Listed below are the defect formation energy, maximum shift of a host atom and outward shift of the neighbours of 21 point defects in crystals that contain silicon, each computed at the PBE level with GPAW 26.7.0.

| crystal | crystal structure | defect | defect formation energy (eV) | max. shift of a host atom (Å) | mean outward shift of neighbours (Å) |
|---|---|---|---|---|---|
| Si7Ge2C3 | Cm | Ge-on-C antisite (site 1 of 3), cell of 36 atoms | -0.877 | 0.412 | 0.3 |
| Si5SnC6 | P3m1 | Si vacancy (site 3 of 5), cell of 35 atoms | 7.196 | 0.282 | 0.3 |
| NbSiC2 | R3m | Nb-on-Si antisite, cell of 28 atoms | -0.116 | 0.185 | 0.1 |
| Si5Ge6Sn | P3m1 | Sn-on-Ge antisite (site 6 of 6), cell of 36 atoms | 0.337 | 0.134 | 0.1 |
| Si | R-3 | Si vacancy (site 2 of 2), cell of 31 atoms | 2.427 | 0.706 | 0.1 |
| Ge2SiN4 | Cc | Ge-on-Si antisite, cell of 28 atoms | 2.219 | 0.106 | 0.1 |
| Mg4SiGeO8 | P3m1 | Mg vacancy (site 2 of 2), cell of 27 atoms | 9.894 | 0.083 | 0.1 |
| SiGe3O8 | P2/m | Ge vacancy (site 1 of 2), cell of 47 atoms | 10.889 | 0.101 | 0.1 |
| W3Si4Ge2 | Fmm2 | Ge-on-W antisite (next to 2 Ge and 8 Si), cell of 27 atoms | 4.330 | 0.085 | 0.1 |
| W3MoSi7Ge | I4mm | Ge-on-W antisite (next to 2 Ge and 8 Si), cell of 24 atoms | 4.930 | 0.081 | 0.1 |
| Ti2SiGe | Pmmm | Si vacancy, cell of 31 atoms | 1.839 | 0.126 | 0.0 |
| Si5Ge3 | R3m | Si-on-Ge antisite (site 3 of 3), cell of 32 atoms | 0.029 | 0.044 | 0.0 |
| SiGe4C | P3m1 | Si-on-Ge antisite (site 3 of 4), cell of 24 atoms | -0.082 | 0.048 | 0.0 |
| Si3GeSnC3 | P3m1 | C vacancy (next to 1 Si), cell of 31 atoms | -1.228 | 0.170 | 0.0 |
| SiGe2 | P3m1 | Si-on-Ge antisite (site 8 of 8), cell of 36 atoms | 0.015 | 0.046 | 0.0 |
| PtRuSiGe | P2_1 | Ru vacancy, cell of 31 atoms | 0.954 | 0.291 | -0.1 |
| Co3IrSi3Ge | R3 | Ir vacancy, cell of 31 atoms | 1.444 | 0.190 | -0.1 |
| Si2Ge4SnPb | I-4 | Pb vacancy, cell of 31 atoms | 2.019 | 0.198 | -0.2 |
| Si4Ge | C2/m | Si vacancy (site 2 of 4), cell of 29 atoms | 3.146 | 0.278 | -0.2 |
| SiGe6Sn3 | R3m | Sn vacancy (site 2 of 3), cell of 29 atoms | 1.794 | 0.497 | -0.5 |
| Si6Ge5Sn | P3m1 | Si vacancy (site 4 of 6), cell of 35 atoms | 2.598 | 1.977 | -0.5 |

Within this table, the outward shift of the neighbours could not be predicted from the defect formation energy. Of the crystals in the table, the Ge vacancy in SiGe3O8 had the highest defect formation energy (10.889 eV) and the C vacancy in Si3GeSnC3 the lowest defect formation energy (-1.228 eV).